## Poisson's ratio, elastic constant C44 and longitudinal speed of sound for crystals of space group Pm-3m

This table holds Poisson's ratio, elastic constant C44 and longitudinal speed of sound of 8 crystals of space group Pm-3m. None of it is measured. I calculated everything with PET-OMat-S in UPET. I took the mean atomic mass from the formula, not from the calculations.

```
crystal  Poisson's ratio  C44 (GPa)  mean atomic mass (u)  longitudinal speed of sound (km/s)
Sc3TlC            0.1667       80.2                    70                                5.72
Ti4CN3            0.2299      160.2                    31                                9.75
Zr4CN3            0.2392      127.5                    52                                7.86
Hf4CN3            0.2409      131.6                    96                                5.88
ZnMo3N            0.3062       77.4                    73                                6.53
As                0.3201       17.0                    75                                4.44
CdNi3N            0.3415       56.4                    60                                5.54
NbSi3N4           0.3427       41.9                    29                                7.28
```

- The elastic constant C44 is highest for Ti4CN3, with 160.2 GPa, and lowest for As, with 17.0 GPa.
- Crystals with a higher Poisson's ratio mostly have a lower elastic constant C44.
- Hf4CN3 and Sc3TlC go against this. Hf4CN3 has the higher Poisson's ratio (0.2409 against 0.1667), yet its elastic constant C44 is higher: 131.6 GPa against 80.2 GPa.
- Along Ti4CN3 160.2 GPa, Zr4CN3 127.5 GPa, Hf4CN3 131.6 GPa, where only one element changes down its group, the elastic constant C44 changes direction.
- Averaged over the 4 crystals that contain carbon, the elastic constant C44 is 124.9 GPa. For the others it is 48.2 GPa.